### Minimum direct gaps of crystals that contain zinc

The table lists the minimum direct gaps of 14 crystals that contain zinc, as calculated with mBJ in VASP. The calculations were done on structures that had previously been relaxed with PBE. Mean atomic masses are taken from the formulas and are not results of the calculations.

| crystal | mean atomic mass (u) | minimum direct gap (eV) |
|---|---|---|
| Zn3Sn2O5 (Imm2) | 51 | 1.49 |
| Zn6Te2SeS3 (P3m1) | 69 | 1.54 |
| Zn4CdTe4S (Imm2) | 92 | 2.10 |
| Zn3SO2 (Imm2) | 43 | 2.32 |
| Zn4GaInO7 (P6_3/mmc) | 43 | 2.66 |
| MgZn7O8 (P3m1) | 38 | 2.69 |
| CaZn3Se4 (Amm2) | 69 | 2.74 |
| CdZnS2 (P-4m2) | 60 | 2.90 |
| MgZn2O3 (Cm) | 34 | 3.20 |
| Na2ZnO2 (P2_1/c) | 29 | 3.79 |
| Zn2WMoO8 (I-4) | 45 | 3.80 |
| ZnBeO2 (Pmn2_1) | 27 | 4.06 |
| MgZnO2 (C2/m) | 30 | 4.08 |
| Li6ZnO4 (P4_2/nmc) | 16 | 5.61 |

For Li6ZnO4, a minimum direct gap of 5.61 eV is calculated, which is the largest in the table. The smallest minimum direct gap is that of Zn3Sn2O5, 1.49 eV. In general, the minimum direct gap is smaller where the mean atomic mass is higher. CdZnS2 and Zn3SO2 go against this. Although the mean atomic mass of CdZnS2 (60 u) is higher than that of Zn3SO2 (43 u), a larger minimum direct gap is obtained for CdZnS2: 2.90 eV against 2.32 eV. A further exception is seen for Zn2WMoO8 and MgZn7O8, where Zn2WMoO8 has the higher mean atomic mass (45 u vs. 38 u) while its minimum direct gap, 3.80 eV, is larger than that of MgZn7O8, 2.69 eV. Among the listed crystals, 4 contain sulfur. Their mean minimum direct gap is 2.21 eV, against 3.41 eV for the others.